Computed densities of states near the Fermi level for crystals of two elements

Below are 13 crystals of two elements. Their densities of states near the Fermi level were calculated with WC. The program was FLEUR. These calculations start from structures relaxed with PBEsol. Note the difference between the columns. The mean atomic mass follows from the formula, not from the calculations.

| crystal | structure | DOS within 0.2 eV of the Fermi level (states/eV per atom) | mean atomic mass (u) |
|---|---|---|---|
| Mo4N3 | I4/mmm | 0.88 | 61 |
| YGa2 | P6/mmm | 0.41 | 76 |
| TiW4 | Fmmm | 0.69 | 157 |
| HfC | P6_3/mmc | 0.09 | 95 |
| ScB2 | P6/mmm | 0.31 | 22 |
| MnPd5 | Cmmm | 1.17 | 98 |
| TiGe2 | Fddd | 0.36 | 64 |
| Co5Ru | Amm2 | 1.18 | 66 |
| CoSn | P6/mmm | 0.67 | 89 |
| CdTe | rock salt | 0.44 | 120 |
| AgPt | I4_1/amd | 0.72 | 151 |
| InAu | Cm | 0.37 | 156 |
| NiS | R3m | 0.48 | 45 |

The mean atomic mass does not tell us much about the density of states near the Fermi level here. Co5Ru has the highest density of states near the Fermi level, with 1.18 states/eV per atom. HfC has the lowest, with 0.09 states/eV per atom.